Each of the 10 films with (11-20) faces that contain oxygen in the table has its surface energy and mean nearest-neighbour distance listed, as calculated with SevenNet-0 in SevenNet.

```json
[
  {"crystal": "Al2O3(11-20)", "crystal structure": "R-3c", "film": "4.8 Å", "surface energy (J/m²)": 1.712, "mean nearest-neighbour distance (Å)": 1.815},
  {"crystal": "LaAlO3(11-20)", "crystal structure": "R-3c", "film": "10.7 Å", "surface energy (J/m²)": 1.185, "mean nearest-neighbour distance (Å)": 1.982},
  {"crystal": "MgZnO2(11-20)", "crystal structure": "R3m", "film": "6.5 Å", "surface energy (J/m²)": 1.125, "mean nearest-neighbour distance (Å)": 1.926},
  {"crystal": "LaLuO3(11-20)", "crystal structure": "P3m1", "film": "5.6 Å", "surface energy (J/m²)": 1.089, "mean nearest-neighbour distance (Å)": 2.174},
  {"crystal": "LiOsO3(11-20)", "crystal structure": "R3c", "film": "5.0 Å", "surface energy (J/m²)": 0.898, "mean nearest-neighbour distance (Å)": 1.883},
  {"crystal": "NaNbO3(11-20)", "crystal structure": "R3c", "film": "11.0 Å", "surface energy (J/m²)": 0.755, "mean nearest-neighbour distance (Å)": 1.993},
  {"crystal": "NaBiO3(11-20)", "crystal structure": "R-3", "film": "5.6 Å", "surface energy (J/m²)": 0.675, "mean nearest-neighbour distance (Å)": 2.122},
  {"crystal": "ZnCdO2(11-20)", "crystal structure": "P3m1", "film": "8.4 Å", "surface energy (J/m²)": 0.583, "mean nearest-neighbour distance (Å)": 2.007},
  {"crystal": "CdO(11-20)", "crystal structure": "wurtzite", "film": "3.6 Å", "surface energy (J/m²)": 0.502, "mean nearest-neighbour distance (Å)": 2.236},
  {"crystal": "HgSnCO(11-20)", "crystal structure": "R3m", "film": "3.6 Å", "surface energy (J/m²)": 0.380, "mean nearest-neighbour distance (Å)": 2.061}
]
```

The mean nearest-neighbour distance and the surface energy tend to move in opposite directions: a larger mean nearest-neighbour distance usually comes with a lower surface energy. Compare LaLuO3(11-20) with ZnCdO2(11-20). With 2.174 Å, LaLuO3(11-20) has a larger mean nearest-neighbour distance than ZnCdO2(11-20) (2.007 Å), and still its surface energy of 1.089 J/m² is higher than that of ZnCdO2(11-20), which is 0.583 J/m².